Below are the density of states near the Fermi level, volume per atom and Fermi velocity of 9 crystals that contain nitrogen, all calculated with optB88-vdW using Quantum ESPRESSO.

```
crystal	structure	DOS within 0.2 eV of the Fermi level (states/eV per atom)	volume per atom (Å³)	mean Fermi velocity (×10⁵ m/s)
MoN	NiAs type	0.492	10.130	6.663
WN	rock salt	0.673	10.368	8.013
WN	WC type	0.529	10.381	6.858
TaN	rock salt	0.428	10.780	9.600
HfN	rock salt	0.313	11.626	10.643
ZrTaCN	P4/mmm	0.337	11.698	8.550
ZrNbCN	P4/mmm	0.384	11.783	7.392
WN	wurtzite	0.690	11.882	3.903
ZrN	rock salt	0.344	12.129	9.933
```

The highest density of states near the Fermi level in the table belongs to WN (wurtzite) (0.690 states/eV per atom), the lowest to HfN (0.313 states/eV per atom). Crystals with a higher Fermi velocity mostly have a lower density of states near the Fermi level. WN (rock salt) does not follow this: its Fermi velocity is higher than that of MoN (8.013 ×10⁵ m/s against 6.663 ×10⁵ m/s), yet its density of states near the Fermi level is higher (0.673 states/eV per atom against 0.492 states/eV per atom). I split the table into the 3 crystals that contain tungsten and the others. The mean density of states near the Fermi level is 0.631 states/eV per atom in the first group and 0.383 states/eV per atom in the second.